Below are 7 films with (11-20) faces with their electron affinity and minimum direct gap, each calculated with PBE+D4 using CP2K 2026.2. The structures used here come from an earlier relaxation with LDA.

```
crystal          crystal structure                    film  electron affinity (eV)  minimum direct gap (eV)
Al2AsP(11-20)                 P3m1                   5.9 Å                   4.500                     1.42
Ga2SbP(11-20)                    –   8 Å, P at the surface                   3.865                     1.38
InN(11-20)                wurtzite                   3.5 Å                   4.347                     1.30
Ga2SbAs(11-20)                   –  8 Å, As at the surface                   3.643                     1.37
AlGaBiAs(11-20)                R3m                   8.4 Å                   3.861                     0.81
GaSb(11-20)                      –  8 Å, Sb at the surface                   3.728                     1.32
Na2BrCl(11-20)                R-3m                   8.0 Å                   2.061                     4.04
```

The minimum direct gap is largest for Na2BrCl(11-20), with 4.04 eV, and smallest for AlGaBiAs(11-20), with 0.81 eV. Across the table, the electron affinity does not follow the minimum direct gap in any obvious way. Taking only the 4 crystals that contain gallium, the mean minimum direct gap is 1.22 eV. The remaining crystals average 2.25 eV.